Exercise: density, band gap and mean nearest-neighbour distance for a set of crystals that contain tantalum

We calculated the density, band gap and mean nearest-neighbour distance for 9 crystals that contain tantalum with HSE06 in the unnamed code. The results are given in the table.

```
crystal              structure  density (g/cm³)  band gap (eV)  mean nearest-neighbour distance (Å)
Ta2O5                     Pbam              5.9           4.56                                1.853
Li2TaNbO6                   R3              6.1           5.15                                1.921
LiTaO3        cubic perovskite              6.5           3.83                                2.124
NaTaO3        cubic perovskite              6.8           3.77                                2.133
TaNbH2O6                    R3              6.9           3.87                                1.545
TaWMo2Si4Ge4              Imm2              9.2           0.00                                2.639
Ta5NbN6                  P-62m             14.3           0.00                                2.195
TaRh                    P4/nmm             14.8           0.00                                2.600
TaN                  NiAs type             15.4           0.00                                2.201
```

- Taking only the 5 crystals that contain oxygen, we obtained a mean band gap of 4.24 eV, compared with 0.00 eV for all others.
- On the whole, the band gap was smaller where the density was higher.
- For Li2TaNbO6 compared with Ta2O5, the tendency was reversed. The density was 6.1 g/cm³ against 5.9 g/cm³, while the band gap was 5.15 eV against 4.56 eV, so Li2TaNbO6 had the higher density and still the larger band gap.

Calculations of this kind did not show whether all of these crystals can be made, and some of them exist only on paper.